## Computed formation energy, mean nearest-neighbour distance and effective hole mass of crystals of space group Pm

For 10 crystals of space group Pm, the table gives the formation energy, mean nearest-neighbour distance and effective hole mass as calculated with rVV10. The calculations were run in the unnamed code.

```
crystal,formation energy (eV/atom),mean nearest-neighbour distance (Å),hole mass (mₑ)
Cr3WO12,-1.829,1.689,2.3
Mo2SeS3,-0.874,2.455,0.8
Ge3SnSe2S2,-0.394,2.535,0.6
Ge7SnSe7S,-0.303,2.607,0.4
CdSn5S6,-0.598,2.679,0.4
ZrTiSe2S4,-1.110,2.390,0.4
Pt2Sn2Se5S3,-0.399,2.551,0.4
GeSnTeSe,-0.253,2.777,0.3
Pb4TeSeS2,-0.545,2.931,0.2
Ge4Te3S,-0.165,2.740,0.2
```

The smallest mean nearest-neighbour distance belongs to Cr3WO12, at 1.689 Å. The largest belongs to Pb4TeSeS2, at 2.931 Å. Looking down the columns, the crystals with the larger effective hole mass usually have the smaller mean nearest-neighbour distance. This does not hold for Ge3SnSe2S2 and ZrTiSe2S4. Although Ge3SnSe2S2 has a larger effective hole mass, 0.6 mₑ against 0.4 mₑ, its mean nearest-neighbour distance of 2.535 Å is larger than the 2.390 Å of ZrTiSe2S4.